## Comparing change in volume per atom and density of states near the Fermi level across point defects in crystals that contain nitrogen

For 9 point defects in crystals that contain nitrogen, we compute the change in volume per atom and density of states near the Fermi level with PBEsol, using VASP 6.6.1, and collect the results in the table below.

| crystal | crystal structure | defect | change in volume (%) | DOS within 0.4 eV of the Fermi level (states/eV per atom) |
|---|---|---|---|---|
| AlGaAsN | P3m1 | 12.5% Ge | 0.84 | 0.13 |
| Zr6CN5 | C2/m | 20% As | 11.07 | 0.30 |
| Hf4N3 | I4/mmm | 5% Bi | 2.37 | 0.44 |
| In2AsN | R3m | 12.5% Sn | 1.15 | 0.23 |
| Ta2N | P-31m | 11.1% O | 0.16 | 0.42 |
| TaMoCN | P-6m2 | 12.5% B | 0.58 | 0.44 |
| Nb2N | P-31m | 16.7% B | 1.96 | 0.40 |
| TaNbN2 | P-6m2 | P-doped, cell of 36 atoms | 2.86 | 0.22 |
| ZrWN2 | P-6m2 | As-doped, cell of 32 atoms | 4.28 | 0.45 |

Zr6CN5 with 20% As has the largest change in volume per atom in the table (11.07 %), and Ta2N with 11.1% O has the smallest change in volume per atom (0.16 %). Sorting the crystals by density of states near the Fermi level does not bring the change in volume per atom into any clear order.